### Calculated transverse speed of sound, shear modulus and volume per atom of crystals that contain tin

Calculated with AM05 in SIESTA 5.4.2, the transverse speed of sound, shear modulus and volume per atom of 8 crystals that contain tin are collected in the table below.

| crystal | structure | transverse speed of sound (km/s) | shear modulus (GPa) | volume per atom (Å³) |
|---|---|---|---|---|
| Ba2ZrSnO6 | P4/mmm | 3.804 | 95.8 | 14.5 |
| Sr2TiSnO6 | Fm-3m | 4.271 | 103.8 | 12.8 |
| BaSnO3 | cubic perovskite | 3.684 | 95.1 | 14.4 |
| MgSn2Bi2 | R-3m | 1.568 | 18.6 | 29.9 |
| MgSnN2 | R3m | 3.236 | 51.4 | 14.5 |
| Ba3SnO | Pm-3m | 2.230 | 28.1 | 32.1 |
| FeRu2Sn | Heusler | 3.000 | 96.3 | 14.6 |
| LiAlSn | half-Heusler | 2.992 | 34.4 | 22.0 |

Transverse speed of sound and volume per atom tend to move in opposite directions here, with some exceptions. One exception: Ba2ZrSnO6 has the higher transverse speed of sound (3.804 km/s against 3.684 km/s for BaSnO3), yet its volume per atom (14.5 Å³) is larger than that of BaSnO3 (14.4 Å³).